Calculated minimum direct gap and effective hole mass for crystals that contain arsenic

We calculate the minimum direct gap and effective hole mass of 11 crystals that contain arsenic with WC in Quantum ESPRESSO 7.5 and collect the values in the table below. The structures come from a prior relaxation with PBE. We obtain the mean atomic mass from the formula, not from the calculations.

| crystal | structure | minimum direct gap (eV) | hole mass (mₑ) | mean atomic mass (u) |
|---|---|---|---|---|
| AlB2AsP2 | P3m1 | 1.42 | 0.335 | 31 |
| Al4AsP3 | Amm2 | 1.33 | 0.292 | 34 |
| Al3AsP2 | Imm2 | 1.49 | 0.300 | 36 |
| NbAsO4 | Cmcm | 1.39 | 0.459 | 39 |
| Al4As3P | Amm2 | 1.32 | 0.239 | 45 |
| AlGa2AsP2 | P3m1 | 1.07 | 0.164 | 51 |
| MgSiAs2 | Pna2_1 | 1.41 | 0.259 | 51 |
| BiAsO4 | Cmcm | 2.17 | 0.595 | 58 |
| Al2SbAs | P-4m2 | 1.03 | 0.179 | 63 |
| Al3Sb2As | Imm2 | 0.94 | 0.167 | 67 |
| RuAs2 | Pnnm | 0.76 | 0.284 | 84 |

Of all entries, BiAsO4 reaches the largest effective hole mass (0.595 mₑ), while AlGa2AsP2 stays at the smallest (0.164 mₑ). Crystals with a larger effective hole mass mostly have a larger minimum direct gap as well.

RuAs2 and AlGa2AsP2 go against this tendency: RuAs2 has the larger effective hole mass (0.284 mₑ against 0.164 mₑ), yet its minimum direct gap is smaller (0.76 eV against 1.07 eV). The 7 crystals that contain aluminium have a mean effective hole mass of 0.239 mₑ, the others one of 0.399 mₑ.